# Calculated volume per atom, density of states near the Fermi level and density of crystals that contain palladium

For this numerical experiment the volume per atom, density of states near the Fermi level and density of 12 crystals that contain palladium were calculated with r2SCAN+rVV10, using VASP 6.6.1, and the results are collected in the following table.

\begin{tabular}{lrrr}
\hline
crystal & volume per atom (Å³) & DOS within 0.2 eV of the Fermi level (states/eV per atom) & density (g/cm³) \\
\hline
TaPdGe (P4/nmm) & 16.71 & 0.64 & 11.925 \\
AlPd3Bi2I2 (I-4m2) & 25.01 & 0.34 & 8.450 \\
PdSn4 (Ccce) & 23.83 & 0.33 & 8.102 \\
Ni2PdSn (Heusler) & 13.62 & 0.56 & 10.436 \\
Ag2PdSn (Pm) & 17.51 & 0.35 & 10.450 \\
Lu2Pd2Sn (P4/mbm) & 20.60 & 0.46 & 10.985 \\
FePd3 (Cu3Au type) & 14.26 & 0.60 & 10.921 \\
Mg4Pd (Ccce) & 21.59 & 0.37 & 3.132 \\
NiPdRuSi6 (P3m1) & 14.53 & 0.23 & 5.522 \\
Zn3Pd (P-6m2) & 14.25 & 0.30 & 8.814 \\
PdPt2 (I4/mmm) & 15.05 & 1.81 & 18.258 \\
Au3Pd (P-6m2) & 16.75 & 0.39 & 17.283 \\
\hline
\end{tabular}

The density and the density of states near the Fermi level broadly rise together: crystals whose density is higher usually also have a higher density of states near the Fermi level. One pair that departs from this trend is Zn3Pd and Mg4Pd. Although the density of Zn3Pd is higher (8.814 g/cm³ compared with 3.132 g/cm³), its density of states near the Fermi level of 0.30 states/eV per atom is lower than the 0.37 states/eV per atom found for Mg4Pd. At the upper end of the density of states near the Fermi level values stands PdPt2 with 1.81 states/eV per atom, and at the lower end stands NiPdRuSi6 with 0.23 states/eV per atom.